**Crystals that contain carbon: mean nearest-neighbour distances**

This entry covers 13 crystals that contain carbon. Their mean nearest-neighbour distances were calculated with r2SCAN, using VASP. Unlike the other columns, the mean atomic mass follows directly from the formula. These results do not settle whether each crystal can be made. Some are purely theoretical.

\begin{tabular}{lrrr}
\hline
crystal & structure & mean nearest-neighbour distance (Å) & mean atomic mass (u) \\
\hline
SiGe4C5 & Cm & 1.84 & 38 \\
Ti4AlGeC2 & P-6m2 & 2.29 & 39 \\
LiInC & P6\_3/mmc & 2.40 & 45 \\
NbMoCN & R3m & 2.14 & 54 \\
Ti3Ta3Al2C4 & P-3m1 & 2.26 & 66 \\
TiTaAlC & P-3m1 & 2.32 & 67 \\
Hf3Mo3C2N4 & P3m1 & 2.21 & 75 \\
Zr5Ge3PbC3 & P3m1 & 2.36 & 76 \\
Hf6AlC7 & R-3m & 2.28 & 84 \\
Cs4PdPtC4 & P-3m1 & 2.24 & 88 \\
WMoC & Pna2\_1 & 2.10 & 97 \\
Ta4SiC3 & P6\_3/mmc & 2.27 & 98 \\
Pb7C & Amm2 & 2.71 & 183 \\
\hline
\end{tabular}

Of all entries, Pb7C shows the largest mean nearest-neighbour distance (2.71 Å). The smallest mean nearest-neighbour distance belongs to SiGe4C5 (1.84 Å). In this set, the mean atomic mass does not follow the mean nearest-neighbour distance in any clear way. The mean nearest-neighbour distance hardly separates Ti4AlGeC2 (2.29 Å) from Ta4SiC3 (2.27 Å). The mean atomic mass does, with 39 u against 98 u.